## Computed elastic constant C33 and Young's modulus of crystals of three elements

I ran PET-MAD-S 1.6 calculations in UPET 0.3.1 for 11 crystals of three elements, and the table gives their elastic constant C33 and Young's modulus.

```
crystal	structure	C33 (GPa)	Young's modulus (GPa)
Cs2NaI3	P-3m1	21.56	12.64
MgHgS2	P-4m2	63.81	45.31
NaGaTe2	I4/mcm	73.39	28.72
SiGeSn2	R3m	105.77	60.26
LiMgC12	P6/mmm	120.77	228.33
Cu3Br4F2	I4/mmm	134.05	40.36
TlSiP	R3m	140.58	82.24
BPO4	I-4	166.68	138.90
TiNbB	P3m1	263.35	158.84
ZrSi4C5	I-4	312.91	259.86
TiNbB2	P4/mmm	423.81	313.90
```

Crystals with a higher elastic constant C33 mostly have a higher Young's modulus as well. Cu3Br4F2 does not follow this: its elastic constant C33 is higher than that of SiGeSn2 (134.05 GPa against 105.77 GPa), yet its Young's modulus is lower (40.36 GPa against 60.26 GPa). The 3 crystals that contain boron have a mean Young's modulus of 203.88 GPa, the others a mean of 94.72 GPa. Of the crystals in the table, TiNbB2 has the highest Young's modulus, at 313.90 GPa, and Cs2NaI3 has the lowest Young's modulus, at 12.64 GPa.